### Crystals that contain tin: mean nearest-neighbour distance and density

Here are 14 crystals that contain tin. We calculated their mean nearest-neighbour distance and density with GFN1-xTB, using tblite.

```
crystal,structure,mean nearest-neighbour distance (Å),density (g/cm³)
Si6GeSnC8,Cm,1.931,4.1
Si20SnC3,P3m1,2.226,2.6
Si8GeSn3,P1,2.433,3.7
Si7Sn3,Imm2,2.442,3.7
Si7GeSn4,Pm,2.445,4.1
Si7Ge8Sn,Cm,2.463,3.9
Si3Ge5Sn2,Cm,2.477,4.6
Si3Ge5Sn2,I-4m2,2.488,4.6
Si9Sn5,Imm2,2.510,3.9
Si4Ge7Sn5,P3m1,2.510,4.8
SiGe4Sn3,P3m1,2.524,5.2
SiGeSn2,P3m1,2.579,5.1
Si5Sn7,P3m1,2.597,4.8
Si3Sn,Fm-3m,2.811,4.9
```

Put the density next to the mean nearest-neighbour distance. Mostly, when one goes up, so does the other. But look at Si6GeSnC8 and Si7Sn3. Si6GeSnC8 has the higher density, 4.1 g/cm³ against 3.7 g/cm³. Yet its mean nearest-neighbour distance is smaller: 1.931 Å against 2.442 Å. Which crystal has the highest density? That's SiGe4Sn3, at 5.2 g/cm³. The lowest belongs to Si20SnC3, at 2.6 g/cm³.